Results: electron affinity, ionisation energy and minimum direct gap of films that contain selenium

Listed below are 14 films that contain selenium and their electron affinity, ionisation energy and minimum direct gap, each computed in the unnamed plane-wave code with r2SCAN. The crystal structures used here had previously been relaxed with PBE.

| crystal | crystal structure | film | electron affinity (eV) | ionisation energy (eV) | minimum direct gap (eV) |
|---|---|---|---|---|---|
| ZnCdSe2(11-20) | R3m | 16.8 Å | 4.339 | 6.0 | 1.6 |
| Cd6TeSe2S3(10-10) | P31m | 13.0 Å | 4.286 | 6.0 | 1.7 |
| CdHgTeSe(11-20) | P3m1 | 9.1 Å | 4.200 | 5.6 | 1.4 |
| ZnCd3Se2S2(010) | Cm | 10.4 Å | 4.194 | 6.1 | 1.9 |
| Pb4SeS3(11-20) | R-3m | 10.7 Å | 4.155 | 4.6 | 0.4 |
| Cd2HgTe2Se(010) | Imm2 | 6.9 Å | 4.081 | 5.4 | 1.4 |
| InCuSe2(110) | I-42d | 4.1 Å | 4.005 | 5.4 | 1.4 |
| GeSn2Te2Se(11-20) | P3m1 | 8.7 Å | 3.995 | 4.9 | 1.0 |
| Pb4TeSeS2(11-20) | R3m | 11.0 Å | 3.801 | 4.8 | 1.1 |
| K2Au2GeSe4(010) | Fddd | 14.0 Å | 3.682 | 5.4 | 1.8 |
| Pb3Se2S(001) | Immm | 13.0 Å | 3.651 | 4.9 | 1.2 |
| Sn4PbTe4Se(110) | I4mm | 12.8 Å | 3.635 | 4.3 | 0.7 |
| CdPbSeS(11-20) | R3m | 8.5 Å | 3.468 | 5.5 | 2.2 |
| MgZn3Se2S2(11-20) | P3m1 | 10.0 Å | 3.465 | 6.2 | 2.7 |

- The minimum direct gaps range from 0.4 eV for Pb4SeS3(11-20) to 2.7 eV for MgZn3Se2S2(11-20).
- In general, the ionisation energy is higher where the minimum direct gap is larger.
- A counterexample is K2Au2GeSe4(010), whose minimum direct gap (1.8 eV) is larger than that of CdHgTeSe(11-20) (1.4 eV) but whose ionisation energy (5.4 eV) is lower than the value for CdHgTeSe(11-20) (5.6 eV).
- A further exception is found for CdPbSeS(11-20) and ZnCdSe2(11-20): CdPbSeS(11-20) has the larger minimum direct gap (2.2 eV against 1.6 eV), yet its ionisation energy is lower than that of ZnCdSe2(11-20) (5.5 eV against 6.0 eV).